The following table contains calculated density and volume per atom for 13 crystals that contain germanium. The calculations were done with LDA in VASP. I derived the mean atomic mass from the chemical formula, not from the calculations.

| crystal | structure | density (g/cm³) | mean atomic mass (u) | volume per atom (Å³) |
|---|---|---|---|---|
| Cu3Ge | Pmmn | 9.2 | 65.82 | 11.8 |
| Fe3Ge | Fm-3m | 9.2 | 60.04 | 10.8 |
| GeSe | R3m | 5.9 | 75.80 | 21.3 |
| Ti2GeC | P6_3/mmc | 5.9 | 45.09 | 12.7 |
| GeSe | Pnma | 5.9 | 75.80 | 21.4 |
| CdGeAs2 | P-4m2 | 5.7 | 83.72 | 24.5 |
| Cs2GeCl | P4/mmm | 4.8 | 93.47 | 32.5 |
| GeS | Pnma | 4.6 | 52.34 | 19.0 |
| RbGe | CsCl type | 4.2 | 79.05 | 31.1 |
| GeS2 | fluorite | 4.1 | 45.58 | 18.5 |
| SiGe | wurtzite | 4.0 | 50.36 | 20.8 |
| Zn2GeS3 | P3m1 | 4.0 | 49.93 | 20.9 |
| GeCN2 | R-3m | 3.8 | 28.16 | 12.4 |

Crystals with a higher mean atomic mass tend to have a larger volume per atom as well, although the trend is not without exceptions. For Cu3Ge and Zn2GeS3, the trend is reversed: Cu3Ge has the higher mean atomic mass of the two (65.82 u and 49.93 u), but the volume per atom of Cu3Ge (11.8 Å³) is smaller than that of Zn2GeS3 (20.9 Å³). The volume per atom ranges from 10.8 Å³ for Fe3Ge to 32.5 Å³ for Cs2GeCl. I note that LDA usually underestimates volumes slightly, which makes the densities slightly too high.